Listed below are 8 crystals that contain arsenic together with their band gaps. These values were obtained from calculations with PBE+D3(BJ) performed in GPAW 26.7.0. Structural relaxation had been carried out separately, with PBEsol, prior to these calculations. The mean atomic mass required no calculation of the crystal and was obtained from the formula alone.

```
crystal,structure,band gap (eV),mean atomic mass (u)
Al8SbAs6P,Pmm2,0.97,51.13
AlGa3As3P,Pm,0.96,61.49
GaInAsN,P3m1,0.00,68.37
Ga8SbAs6P,Pmm2,0.43,72.50
Al3GaSb3As,Cm,0.46,73.86
In5As2P3,Cm,0.23,81.69
In8SbAs6P,Pmm2,0.00,95.05
In4B4Bi5As3,Pmm2,0.00,110.76
```

In the series Al8SbAs6P 0.97 eV, Ga8SbAs6P 0.43 eV, In8SbAs6P 0.00 eV, where a single element was replaced by the next one down its group, the band gap fell at each step. A tendency was apparent for the band gap to be smaller in crystals whose mean atomic mass was higher. An exception to this tendency was Al3GaSb3As: its mean atomic mass was higher than that of GaInAsN (73.86 u against 68.37 u), yet its band gap was larger (0.46 eV against 0.00 eV). For the rest of the table the mean band gap was 0.13 eV, whereas for the 3 crystals that contain aluminium it was 0.80 eV.